Calculated mean nearest-neighbour distance, band gap and density of crystals that contain oxygen

We calculate the mean nearest-neighbour distance, band gap and density of 15 crystals that contain oxygen with r2SCAN+D3(BJ), using the unnamed plane-wave code, and collect the results in the table below.

| crystal | mean nearest-neighbour distance (Å) | band gap (eV) | density (g/cm³) |
|---|---|---|---|
| Si2GeO6 (C222) | 1.6199 | 5.4 | 2.880 |
| Sr3LiSbO6 (R-3c) | 2.1444 | 4.1 | 5.299 |
| Sn2O3 (C2/m) | 2.0717 | 1.6 | 6.005 |
| HgO (P3_221) | 2.0365 | 1.6 | 11.046 |
| KWO3 (cubic perovskite) | 2.1196 | 0.0 | 7.498 |
| CuO (P3_221) | 1.9559 | 0.0 | 7.199 |
| H10C15O2 (P-1) | 1.1477 | 1.9 | 1.482 |
| LiWO3 (cubic perovskite) | 2.0873 | 0.0 | 6.920 |
| AlAuO2 (P4/mmm) | 2.0041 | 0.0 | 8.558 |
| CdH14C14N2Cl2O (P-1) | 1.2513 | 2.1 | 1.830 |
| BaSrTi2O6 (P4/mmm) | 2.1200 | 2.2 | 5.662 |
| GeO2 (P6_222) | 1.7264 | 4.1 | 3.567 |
| ZrZnO3 (C2/m) | 1.9836 | 3.8 | 5.148 |
| Al3GaO6 (R-3) | 1.8527 | 5.8 | 4.466 |
| TiO2 (Fd-3m) | 1.8046 | 3.8 | 1.832 |

The density and the mean nearest-neighbour distance tend to move together: where the density is higher, the mean nearest-neighbour distance is usually larger too. AlAuO2 departs from this tendency. Its density is higher than that of Sr3LiSbO6 (8.558 g/cm³ against 5.299 g/cm³), but its mean nearest-neighbour distance is smaller (2.0041 Å against 2.1444 Å).

Close values of the density (1.830 g/cm³ for CdH14C14N2Cl2O, 1.832 g/cm³ for TiO2) do not bring close values of the mean nearest-neighbour distance, which are 1.2513 Å and 1.8046 Å. Among the crystals, Sr3LiSbO6 reaches the largest mean nearest-neighbour distance with 2.1444 Å, while H10C15O2 shows the smallest mean nearest-neighbour distance with 1.1477 Å.